For 12 point defects in crystals that contain nitrogen, the distance to the site's neighbours, change in volume per atom and maximum atomic spin moment were calculated with r2SCAN+D4, using the unnamed plane-wave code. The values are collected below.

```
crystal,crystal structure,defect,mean distance to neighbours (Å),change in volume (%),max. spin moment of an atom (μB)
GaN,zinc blende,"Cl-doped, cell of 32 atoms",2.4561,5.57,0.000
SiN2,Pa-3,"Cl-doped, cell of 48 atoms",2.0887,2.47,0.268
CuPN2,I-42d,"Ga-doped, cell of 32 atoms",1.8849,2.38,0.204
BN,wurtzite,"Cl-doped, cell of 72 atoms",1.8460,2.36,0.162
ZnSiN2,Pna2_1,"Ag-doped, cell of 32 atoms",2.2125,1.78,0.266
Li4HN,I4_1/a,"C-doped, cell of 60 atoms",2.1298,1.39,0.483
AlN,wurtzite,"Cd-doped, cell of 72 atoms",2.1539,1.33,0.166
B3PC6N2,P1,"O-doped, cell of 48 atoms",1.7435,0.99,0.282
Al2GaInN4,Cm,"C-doped, cell of 32 atoms",2.0085,0.98,0.330
InN,wurtzite,"Na-doped, cell of 48 atoms",2.3315,0.59,0.367
CuBC4N4,P-43m,"Ga-doped, cell of 40 atoms",1.8630,-0.62,0.089
ZnCN2,I-42d,"Ga-doped, cell of 48 atoms",2.0693,-0.68,0.189
```

The change in volume per atom ranges from -0.68 % for Ga-doped ZnCN2 up to 5.57 % for Cl-doped GaN. Knowing the change in volume per atom of a crystal in this set says little about its distance to the site's neighbours.